This table collects the calculated lattice parameter a, lattice parameter b and density of 12 crystals of space group Immm that contain selenium. All values come from PBE calculations carried out in CP2K.

```
crystal    a (Å)  b (Å)  density (g/cm³)
HgPb2Se3  4.3114  6.182              8.3
Pb3Se2S   4.3416  6.151              7.7
SnBi2Se3  4.6905  6.147              7.4
ZnPb2Se3  4.1186  6.135              7.4
Pb3SeS2   4.2936  6.083              7.5
La3SeS2   4.2146  5.978              5.8
InSbSe3   4.1006  5.864              6.0
YSbSe3    4.1230  5.864              5.4
ScSbSe3   3.9319  5.759              5.2
Ge7Se5S2  3.9690  5.617              5.2
Ge3SeS2   3.9057  5.532              4.7
Mg3SeS2   3.7847  5.365              3.1
```

There is a general tendency for a larger lattice parameter b to be accompanied by a higher density. SnBi2Se3 is an exception: its lattice parameter b is larger than that of Pb3SeS2 (6.147 Å against 6.083 Å), yet its density is lower (7.4 g/cm³ against 7.5 g/cm³).

Of the crystals listed, HgPb2Se3 has the highest density (8.3 g/cm³) and Mg3SeS2 the lowest density (3.1 g/cm³). Averaged over the 4 crystals that contain lead, the density is 7.7 g/cm³. For the others the mean is 5.4 g/cm³.